For 9 crystals of three elements, the refractive index at 589 nm and extinction coefficient at 589 nm were calculated with LDA using Elk, and the results are collected in the table below. The calculations were performed on crystal structures that had first been relaxed with r2SCAN. Whereas the other quantities were calculated, the mean atomic mass is fixed by the chemical formula.

```
crystal          structure  refractive index at 589 nm  mean atomic mass (u)  extinction coefficient at 589 nm
PbTiO3    cubic perovskite                        3.45                 60.61                               0.0
Ba3As2S8             P-3m1                        2.83                 62.95                               0.2
Ba2CuO3               Immm                        2.18                 64.37                               0.4
NbCo2Ag              Pm-3m                        3.46                 79.66                               4.3
NbCo2Ag            Heusler                        4.04                 79.66                               3.4
Ge3Te2Se            I4/mmm                        3.37                 92.01                               6.3
ZrHf2N2                R3m                        2.71                 95.24                               3.0
TiPbSe3   cubic perovskite                        2.58                 98.40                               2.9
Pb3Te2Se            I4/mmm                        5.27                159.30                               5.6
```

Among these crystals, the extinction coefficient at 589 nm is highest for Ge3Te2Se (6.3) and lowest for PbTiO3 (0.0). Crystals with a higher mean atomic mass tend to have a higher extinction coefficient at 589 nm as well, although the relation is not strict. The tendency does not hold for TiPbSe3 and NbCo2Ag (Pm-3m). The mean atomic mass is 98.40 u for TiPbSe3 and 79.66 u for NbCo2Ag (Pm-3m), but the extinction coefficient at 589 nm of TiPbSe3, 2.9, is lower than the 4.3 of NbCo2Ag (Pm-3m). A mean extinction coefficient at 589 nm of 4.9 is found for the 3 crystals that contain selenium, compared with 1.9 for the rest of the table.